### Calculated formation energy and volume per atom for crystals that contain tin

For this comparison I took 9 crystals that contain tin and calculated their formation energy and volume per atom with LDA, using SIESTA 5.4.2. I include the mean atomic mass for reference. It depends only on the formula.

| crystal | formation energy (eV/atom) | mean atomic mass (u) | volume per atom (Å³) |
|---|---|---|---|
| ZrTiSn2S8 (P2/m) | -1.1235 | 52.7 | 20.37 |
| SnPb4Te4Se (R3m) | -0.4111 | 153.7 | 31.42 |
| GeSn (zinc blende) | 0.0239 | 95.7 | 28.29 |
| Sn2TeSeS2 (P3m1) | -0.3468 | 84.7 | 24.80 |
| WSnSe4 (P-6m2) | -0.2031 | 103.1 | 22.06 |
| MnNi2Sn (Heusler) | -0.0643 | 72.8 | 12.75 |
| Sn4PbTe5 (I4/mmm) | -0.3227 | 132.0 | 31.24 |
| K2SnO3 (Pnma) | -1.9204 | 40.8 | 16.52 |
| Si7Ge3SnC5 (Pm) | 0.4033 | 37.1 | 13.56 |

Of all the crystals in the table, SnPb4Te4Se has the largest volume per atom, 31.42 Å³. The smallest volume per atom, 12.75 Å³, belongs to MnNi2Sn. The volume per atom and the mean atomic mass largely move in step: the larger the one, the higher the other, as a rule. The rule does not hold for K2SnO3 compared with MnNi2Sn. Its volume per atom is larger (16.52 Å³ versus 12.75 Å³), but its mean atomic mass is lower (40.8 u versus 72.8 u). The 3 crystals that contain tellurium average 29.15 Å³ in volume per atom. The remaining ones average 18.93 Å³. With LDA, volumes usually come out slightly smaller than measured ones, which makes the densities slightly too high. Whether each of these crystals can be made is not something these calculations reveal, and some of them are known only on paper.